### Calculated lattice parameter a and density of crystals of space group Fm-3m that contain fluorine

We begin with a table of 11 crystals of space group Fm-3m that contain fluorine and their lattice parameter a and density. The values come from calculations with LDA, carried out in VASP 6.6.1. The mean atomic mass follows from the formula alone, so it is not among the calculated results.

```
crystal    a (Å)  density (g/cm³)  mean atomic mass (u)
Cs3BiF6    9.819             5.06                 72.17
Cs2YTlF6   9.377             5.42                 67.31
K3YF6      9.046             2.87                 32.02
Rb2NbF6    8.343             4.32                 41.98
Na3ScF6    8.125             2.82                 22.79
Rb2LiNbF6  8.119             4.78                 38.48
K2LiAsF6   7.978             3.59                 27.40
TlCuF6     7.941             5.07                 47.74
SiH8N2F6   7.872             2.43                 10.48
MgZrF6     7.856             3.15                 28.69
K2LiAlF6   7.636             3.37                 22.61
```

The density ranges from 2.43 g/cm³ for SiH8N2F6 to 5.42 g/cm³ for Cs2YTlF6. There is a tendency in the table for the density to be higher where the mean atomic mass is higher. An exception is K3YF6. Its mean atomic mass (32.02 u) is higher than that of K2LiAsF6 (27.40 u), while its density (2.87 g/cm³) is lower than that of K2LiAsF6 (3.59 g/cm³). K3YF6 has heavier atoms than K2LiAsF6, yet it is less dense. This follows from the room its atoms occupy, 18.5 Å³ per atom against 12.7 Å³, since density is the mean atomic mass divided by the volume per atom.